### Crystals that contain oxygen and their calculated birefringence, maximum zone-centre phonon frequency without LO shift and minimum direct gap

The table lists the birefringence, maximum zone-centre phonon frequency without LO shift and minimum direct gap of 16 crystals that contain oxygen. All values were calculated with PBEsol in the unnamed code.

| crystal | structure | birefringence, extraordinary less ordinary index | max. phonon at Γ, no LO shift (cm⁻¹) | minimum direct gap (eV) |
|---|---|---|---|---|
| ThO2 | fluorite | 0.000 | 451 | 4.480 |
| SrCu2O2 | I4_1/amd | -0.090 | 610 | 1.728 |
| NaNbO3 | P4mm | -0.220 | 646 | 2.580 |
| ZnGeO3 | R-3 | -0.047 | 676 | 2.534 |
| BaTiO3 | R-3 | -0.149 | 681 | 3.626 |
| LaGaO3 | R-3c | -0.061 | 700 | 3.844 |
| Ba2TaBiO6 | R-3 | -0.029 | 761 | 2.488 |
| HfGeO4 | I4_1/a | -0.065 | 770 | 4.285 |
| LuSc2AlO6 | P-6m2 | -0.095 | 791 | 3.562 |
| TiSnPb2O6 | Fm-3m | 0.000 | 798 | 2.575 |
| Sr2TaAlO6 | Fm-3m | 0.000 | 858 | 3.652 |
| LiTaO3 | R3c | 0.024 | 903 | 3.818 |
| KLiNb2O6 | R3m | -0.123 | 913 | 2.492 |
| Na2TaNbO6 | R-3 | 0.025 | 922 | 2.355 |
| GeO2 | P6_222 | 0.012 | 1004 | 3.245 |
| TaNbH2O6 | R-3 | -0.018 | 1247 | 2.659 |

The largest minimum direct gap belongs to ThO2. The smallest minimum direct gap belongs to SrCu2O2. Sorting these crystals by maximum zone-centre phonon frequency without LO shift gives no clear pattern in the minimum direct gap. 4 crystals in the table contain niobium. Their mean minimum direct gap is 2.522 eV. The mean for the other crystals is 3.320 eV.

The calculations do not settle whether all of these crystals can be made. Some of them are purely hypothetical.